Computed with PBE+D3(BJ) (VASP 6.6.1): density and mean nearest-neighbour distance for 8 crystals that contain bismuth. Only the mean atomic mass is not a calculated value. It follows from the formula.

```
crystal	structure	mean atomic mass (u)	density (g/cm³)	mean nearest-neighbour distance (Å)
Li2Bi2SO3	Imm2	64	5.69	2.251
AgBiO2	P4mm	87	9.56	2.290
LaBiTe2O	P4/nmm	124	7.19	2.730
Bi2Sb2Se3S3	Pm	99	6.39	2.779
Bi2Sb2TeSe3S2	Cm	109	6.62	2.823
Bi2Se3	Immm	131	8.04	2.939
GaBi	P4/nmm	139	8.94	2.951
AuBi	P4/mmm	203	14.57	3.109
```

The mean nearest-neighbour distance and the mean atomic mass tend to move together: larger mean nearest-neighbour distance, higher mean atomic mass. Bi2Sb2Se3S3 and LaBiTe2O go against this: Bi2Sb2Se3S3 has the larger mean nearest-neighbour distance (2.779 Å vs 2.730 Å), yet its mean atomic mass is lower (99 u vs 124 u). AuBi tops the table in mean nearest-neighbour distance with 3.109 Å, while Li2Bi2SO3 sits at the bottom with 2.251 Å. Whether every crystal here can actually be made is not something these calculations tell you. Some are purely hypothetical.